## Computed values for crystals of space group I4_1md: minimum direct gap and mean nearest-neighbour distance

The following data cover 15 crystals of space group I4_1md. Their minimum direct gap and mean nearest-neighbour distance were calculated with PBEsol, using Quantum ESPRESSO. Mean atomic masses are taken from the formulae and do not come from the calculations.

| crystal | minimum direct gap (eV) | mean nearest-neighbour distance (Å) | mean atomic mass (u) |
|---|---|---|---|
| ZrHfO4 | 3.80 | 2.0846 | 56 |
| ScTaO4 | 3.54 | 1.9736 | 48 |
| HfSiO4 | 3.34 | 1.8071 | 45 |
| TaAlO4 | 2.61 | 1.9031 | 45 |
| HfTiO4 | 2.58 | 1.9642 | 48 |
| ZrTiO4 | 2.54 | 1.9638 | 34 |
| Ga2TeS2 | 2.08 | 2.3447 | 66 |
| TiSiO4 | 1.55 | 1.7907 | 23 |
| Ba2S3 | 1.46 | 2.6737 | 74 |
| LaAgSeO | 1.12 | 2.3531 | 85 |
| GeSnO4 | 1.05 | 1.9135 | 43 |
| TaRhO4 | 0.98 | 1.9586 | 58 |
| NbRhO4 | 0.93 | 1.9531 | 43 |
| TaN | 0.85 | 2.2055 | 97 |
| PdF4 | 0.81 | 1.8955 | 36 |

The mean atomic masses and mean nearest-neighbour distances broadly rise together: crystals with a higher mean atomic mass mostly show a larger mean nearest-neighbour distance. Compare HfSiO4 with ZrTiO4: the mean atomic mass is 45 u for HfSiO4 and 34 u for ZrTiO4, so higher for HfSiO4, whereas the mean nearest-neighbour distance of HfSiO4, 1.8071 Å, is smaller than that of ZrTiO4, 1.9638 Å. Another exception is found for TaRhO4 and ScTaO4. Of the two, TaRhO4 has the higher mean atomic mass, at 58 u against 48 u, but its mean nearest-neighbour distance (1.9586 Å) is smaller than that of ScTaO4 (1.9736 Å).